Calculations with PBEsol in SIESTA 5.4.2 gave the volume per atom and density of 14 crystals of space group Pm-3m, which are listed in the table.

| crystal | volume per atom (Å³) | density (g/cm³) |
|---|---|---|
| CsNa3F4 | 18.1 | 3.186 |
| Hf3VC4 | 11.5 | 11.467 |
| ZnNi3O4 | 9.0 | 7.078 |
| AlIn3Se4 | 24.3 | 5.879 |
| Li8Te3S | 20.9 | 3.119 |
| SrB6 | 10.6 | 3.399 |
| MgNi3C | 10.8 | 6.524 |
| La4SeS3 | 25.5 | 5.943 |
| Lu4O | 21.1 | 11.284 |
| CaB6 | 10.3 | 2.417 |
| Ta3VC4 | 10.5 | 12.659 |
| ScGa3C | 16.3 | 5.430 |
| Na3LiH4 | 12.5 | 1.324 |
| BaB6 | 11.1 | 4.317 |

The density and the volume per atom showed no clear relation in this table. Density is the mean atomic mass over the volume per atom. In the units used here, u and Å³, the result was multiplied by 1.6605 to express it in g/cm³. The 3 crystals that contain boron averaged 10.7 Å³ in volume per atom, while all other crystals averaged 16.4 Å³.